Table of minimum direct gaps for crystals of space group Cm

For 14 crystals of space group Cm, the minimum direct gaps were calculated with PBE, using SIESTA, and are collected in the table. The geometries used here were obtained from an earlier relaxation with PBEsol. The mean atomic mass is not a calculated result. It follows directly from the chemical formula.

| crystal | mean atomic mass (u) | minimum direct gap (eV) |
|---|---|---|
| ScBN2 | 20.95 | 0.3 |
| Ge4Te2SeS | 82.09 | 0.5 |
| Y2HfSiO7 | 45.13 | 4.9 |
| Al2SiGeO7 | 24.24 | 3.6 |
| Sc3AlIn2N6 | 39.63 | 1.5 |
| LaY3Si6N8O6 | 32.59 | 3.4 |
| YSc2AlO6 | 30.18 | 3.7 |
| ZrHf2Pb3O9 | 80.92 | 3.1 |
| Al2Ga3AsP4 | 46.20 | 1.9 |
| Sc3Al5N8 | 23.86 | 3.4 |
| Sc2AlGaO6 | 28.26 | 2.9 |
| Zn4CdO5 | 45.39 | 0.5 |
| AlGaIn2As4 | 78.25 | 0.4 |
| Y3AlSi6N8O6 | 27.93 | 2.9 |

Y2HfSiO7 shows the largest minimum direct gap of the table and ScBN2 the smallest. Across the table, the minimum direct gap shows no clear dependence on the mean atomic mass.

Among the listed crystals, 4 contain yttrium. Their mean minimum direct gap is 3.7 eV, compared with 1.8 eV for the rest. Although the mean atomic mass is almost equal for Y2HfSiO7 (45.13 u) and Zn4CdO5 (45.39 u), the minimum direct gap differs clearly, at 4.9 eV against 0.5 eV.